Results for crystals that contain bromine: maximum zone-centre phonon frequency without LO shift, electronic permittivity, band gap and density

Calculations with PBEsol in VASP were made for 10 crystals that contain bromine, and the maximum zone-centre phonon frequency without LO shift, electronic permittivity, band gap and density obtained from them are listed below.

```
crystal,"max. phonon at Γ, no LO shift (cm⁻¹)",electronic relative permittivity,band gap (eV),density (g/cm³)
TlBr (CsCl type),40,6.65,1.592,7.87
Ag3IBr2 (I4/mmm),127,7.04,0.412,6.97
Tl3IBr2 (P-6m2),109,5.59,1.607,6.76
Cs2BrF (Heusler),108,2.87,4.764,4.70
YTlBr4 (Cmmm),193,3.86,2.752,4.51
Cd3Br4F2 (I4/mmm),504,3.37,1.711,4.31
Cs2NaScBr6 (Fm-3m),244,3.41,3.146,4.07
K2IBr (P4/mmm),132,2.78,4.007,2.99
Mg2BrCl3 (P-6m2),346,2.87,2.857,2.46
K4BrCl3 (R-3m),188,2.45,4.536,2.25
```

Crystals with a higher density tended to have a higher electronic permittivity as well. One exception was Cs2BrF: its density was higher than that of Cs2NaScBr6 (4.70 g/cm³ against 4.07 g/cm³), yet its electronic permittivity, 2.87, was lower than the 3.41 of Cs2NaScBr6. The 3 crystals that contain thallium had a mean density of 6.38 g/cm³, the others one of 3.96 g/cm³. The density ranged from 2.25 g/cm³ for K4BrCl3 to 7.87 g/cm³ for TlBr. It is common for PBEsol to give band gaps that are smaller than those measured.